Crystals that contain tin: band gaps

The table covers 13 crystals that contain tin. Its columns give the band gaps, as calculated with TPSS in VASP 6.6.1. The crystal structures had been relaxed with rev-vdW-DF2 before these calculations. The mean atomic mass was not computed in the calculations. It is derived from the formula.

| crystal | structure | band gap (eV) | mean atomic mass (u) |
|---|---|---|---|
| SnF2 | P2_12_12_1 | 3.45 | 52 |
| CdSnS2 | P4mm | 0.00 | 74 |
| Sn2TeSe | Amm2 | 0.24 | 111 |
| MoSnSe4 | P-3m1 | 0.00 | 88 |
| GeSn3O4 | I4mm | 0.39 | 62 |
| Sn2SeS | Pmn2_1 | 0.65 | 87 |
| CdSnTe2 | P4mm | 0.00 | 122 |
| CdSnO2 | P4mm | 0.68 | 66 |
| SnPbSe3 | R3m | 0.00 | 113 |
| ZnSnSeS | P-6m2 | 0.94 | 74 |
| MgGeSn2O6 | R3 | 1.95 | 43 |
| ZnSnTe2 | R3m | 0.32 | 110 |
| VSnSe3S | P3m1 | 0.00 | 73 |

Most crystals with a larger band gap show a lower mean atomic mass. The tendency does not hold for ZnSnTe2 and VSnSe3S. The band gap of ZnSnTe2 is larger: 0.32 eV against 0.00 eV. But its mean atomic mass is higher: 110 u against 73 u. Some of these crystals exist only on paper. Calculations of this kind do not show which of them can be made.